**Calculated densities of states near the Fermi level for crystals that contain titanium**

We calculated the densities of states near the Fermi level of 10 crystals that contain titanium with r2SCAN-L, using VASP 6.6.1. The table shows the results. All structures used here had first been relaxed with r2SCAN. The mean atomic mass in the table is not a calculated result but follows directly from the formula.

```
crystal    structure  DOS within 0.2 eV of the Fermi level (states/eV per atom)  mean atomic mass (u)
HfTiC2          R-3m                                                      0.137                  62.6
TiTaSi3Ge         C2                                                      0.267                  64.3
TiNbSi3Ge         C2                                                      0.268                  49.6
HfTiSi3Ge         C2                                                      0.336                  63.9
HfTiNbN3        P3m1                                                      0.393                  60.2
TiVC2           R-3m                                                      0.430                  30.7
TiVGe         I4/mmm                                                      0.562                  57.1
Ti4ZnPbN2      P-6m2                                                      0.616                  61.5
TiMoGe        I4/mmm                                                      0.664                  72.1
Ti6NO2         P-31m                                                      0.674                  37.0
```

Ti6NO2 has the highest density of states near the Fermi level in the table, 0.674 states/eV per atom, and HfTiC2 has the lowest, 0.137 states/eV per atom. Comparing the density of states near the Fermi level with the mean atomic mass across the table reveals no clear pattern. Grouping the crystals shows that the 3 which contain hafnium reach a mean density of states near the Fermi level of 0.289 states/eV per atom, against 0.497 states/eV per atom for the others.